Calculated defect formation energy and outward shift of the neighbours are given here for 9 point defects in crystals that contain arsenic. The method is r2SCAN, and the program is VASP.

```
crystal,crystal structure,defect,defect formation energy (eV),mean outward shift of neighbours (Å)
In4AsPN2,I-42m,"P-on-As antisite, cell of 32 atoms",-0.2,-0.06
AlInSbAs,P3m1,"Sb-on-As antisite (next to 4 In), cell of 36 atoms",0.4,0.13
Al3BAs2P2,P3m1,"Al-on-As antisite (next to 1 Al and 3 B), cell of 32 atoms",2.1,0.07
Ga2InAs3,Pm,"As-on-Ga antisite (site 1 of 4), cell of 24 atoms",2.1,0.10
GaAlAs2,P3m1,"Ga-on-As antisite (site 6 of 8), cell of 48 atoms",2.6,0.01
Al2GaAs2P,P3m1,"As-on-Al antisite (next to 3 As and 1 P), cell of 24 atoms",2.8,0.14
AlGa2As3,Cmc2_1,"Al-on-As antisite (next to 1 Al and 3 Ga), cell of 24 atoms",3.0,0.05
In2AsP,P-4m2,"P vacancy, cell of 31 atoms",3.0,-0.22
AlGa3In2As6,Cm,"Al-on-As antisite (site 6 of 6), cell of 24 atoms",3.2,0.05
```

No clear link between the outward shift of the neighbours and the defect formation energy appears in these data. The outward shift of the neighbours ranges from -0.22 Å for the P vacancy in In2AsP to 0.14 Å for the As-on-Al antisite in Al2GaAs2P.

The energies are for neutral defects. Exchange of atoms is with the pure elements.